Values of mean nearest-neighbour distance, density, formation energy and minimum direct gap are given for 16 crystals of space group Imm2. They were obtained from r2SCAN+D3(BJ) calculations run in the unnamed code.

```
crystal    mean nearest-neighbour distance (Å)  density (g/cm³)  formation energy (eV/atom)  minimum direct gap (eV)
LuYAl2O6                                1.9425            6.927                     -3.6499                      5.1
BaCaZr2O6                               2.1687            5.462                     -3.6016                      4.3
LuGaO3                                  1.9884            8.783                     -2.9090                      4.0
LuYIn2O6                                2.1229            7.471                     -2.7654                      2.9
MgZn2Te3                                2.6553            5.009                     -0.6861                      2.2
AlGa4P5                                 2.3511            3.815                     -0.5625                      2.0
AgNO2                                   1.5026            4.902                     -0.1549                      1.9
Ga5AsP4                                 2.3565            4.447                     -0.5038                      1.8
Cd3SeS2                                 2.5488            5.098                     -0.8088                      1.3
AlGaInAs3                               2.4812            4.980                     -0.4542                      1.1
Ga5AsP3N                                2.2614            4.790                     -0.3941                      0.9
In5AsP4                                 2.5531            4.951                     -0.3630                      0.9
InB3N4                                  1.5188            3.698                     -0.1668                      0.7
Ga3Sb2P                                 2.4521            5.296                     -0.2761                      0.6
AlB3As4                                 2.0017            3.697                      0.4277                      0.4
In5AsP3N                                2.4561            5.334                     -0.2280                      0.3
```

- LuGaO3 has the highest density in the table, 8.783 g/cm³. The lowest is that of AlB3As4, 3.697 g/cm³.
- Crystals with a higher formation energy tend to have a lower density.
- Counter to this, In5AsP3N combines a higher formation energy than AlGa4P5 (-0.2280 eV/atom against -0.5625 eV/atom) with a higher density (5.334 g/cm³ against 3.815 g/cm³).
- For the 3 members that contain lutetium, the mean density is 7.727 g/cm³. For all other members it is 4.729 g/cm³.